For 8 point defects in crystals that contain chlorine, the gap between filled and empty levels and distance to the site's neighbours were calculated with PBE+D3(BJ) in VASP 6.6.1. The values are collected in the following table.

| crystal | crystal structure | defect | gap between filled and empty levels (eV) | mean distance to neighbours (Å) |
|---|---|---|---|---|
| ZrNCl | R-3m | Br-doped, cell of 24 atoms | 1.718 | 3.0348 |
| ZrHfCl8 | P2 | Te-doped, cell of 30 atoms | 0.778 | 2.9283 |
| MgCdCl4 | C2/m | Sb-doped, cell of 36 atoms | 0.812 | 2.8327 |
| NbCl4 | C2/m | Te-doped, cell of 30 atoms | 0.254 | 2.6906 |
| Cd2PCl | P3m1 | 8.33% Bi | 0.000 | 2.6582 |
| KNbCl6 | P2_1 | Hf-doped, cell of 32 atoms | 0.000 | 2.4436 |
| AlClO | Pmmn | P-doped, cell of 24 atoms | 0.229 | 2.3971 |
| CuCl2 | C2/m | 16.7% Au | 0.000 | 2.3372 |

For most pairs of crystals, the one with the larger distance to the site's neighbours also has the larger gap between filled and empty levels. One counterexample is Cd2PCl with 8.33% Bi, whose distance to the site's neighbours of 2.6582 Å is larger than that of P-doped AlClO (2.3971 Å). Its gap between filled and empty levels of 0.000 eV is nevertheless smaller than the 0.229 eV found for P-doped AlClO.